Results for point defects in crystals that contain platinum: defect formation energy and density of states near the Fermi level

The table lists the defect formation energy and density of states near the Fermi level of 8 point defects in crystals that contain platinum, calculated with LDA in VASP 6.6.1.

| crystal | crystal structure | defect | defect formation energy (eV) | DOS within 0.4 eV of the Fermi level (states/eV per atom) |
|---|---|---|---|---|
| Pt6SiGe2 | P-62m | Ge vacancy, cell of 26 atoms | 2.609 | 0.39 |
| Mg2PtSi | P6_3/mmc | Pt-on-Si antisite, cell of 32 atoms | 0.029 | 0.21 |
| ZrPtSi2 | Pmma | Zr vacancy, cell of 31 atoms | 3.081 | 0.49 |
| BaPtP | P2_13 | Ba vacancy, cell of 23 atoms | 3.072 | 0.38 |
| MnCoNi3Pt3 | P-4m2 | Pt-on-Co antisite, cell of 32 atoms | 0.200 | 1.37 |
| PdPtSiGe | Pm | Si vacancy (next to 2 Pd and 4 Pt), cell of 31 atoms | 1.497 | 0.26 |
| PtBi | NiAs type | Pt vacancy, cell of 31 atoms | 0.658 | 0.46 |
| HgPt2Se3 | P-3m1 | Se vacancy, cell of 35 atoms | 2.806 | 0.23 |

No clear tendency links the defect formation energy of these crystals to their density of states near the Fermi level. The density of states near the Fermi level ranges from 0.21 states/eV per atom for the Pt-on-Si antisite in Mg2PtSi to 1.37 states/eV per atom for the Pt-on-Co antisite in MnCoNi3Pt3. The energies listed are for neutral defects, where atoms are exchanged with the pure elements.